### Computed minimum direct gaps for a set of crystals of space group R3m that contain oxygen

For 13 crystals of space group R3m that contain oxygen, the minimum direct gaps were calculated with mBJ using VASP, and the results are collected in the table below. Structural relaxation was carried out separately, using PBEsol, before the properties were calculated. The mean atomic mass in the table is not a calculated result but follows directly from the chemical formula.

```
crystal    mean atomic mass (u)  minimum direct gap (eV)
Ga2Cd3O6                  52.06                    1.051
InAgPt3O8                 71.99                    1.433
ZnAlInO4                  38.74                    2.439
SrTiO3                    36.70                    3.371
BaTiO3                    46.64                    3.439
ZnAlGaO4                  32.30                    3.562
CaTiO3                    27.19                    3.981
ScZnAlO4                  28.76                    4.131
Mg3GaInO6                 32.13                    4.239
CaAlInO4                  35.13                    4.464
MgTiO3                    24.03                    4.545
Si3SnO8                   27.58                    5.556
HfSi3O8                   32.56                    7.881
```

- Crystals with a higher mean atomic mass generally have a smaller minimum direct gap, although the trend is not without exceptions.
- HfSi3O8 and CaTiO3 go against this tendency. HfSi3O8 has the higher mean atomic mass (32.56 u against 27.19 u), yet its minimum direct gap is larger (7.881 eV against 3.981 eV).
- HfSi3O8 tops the table for minimum direct gap with 7.881 eV, while Ga2Cd3O6 comes last with 1.051 eV.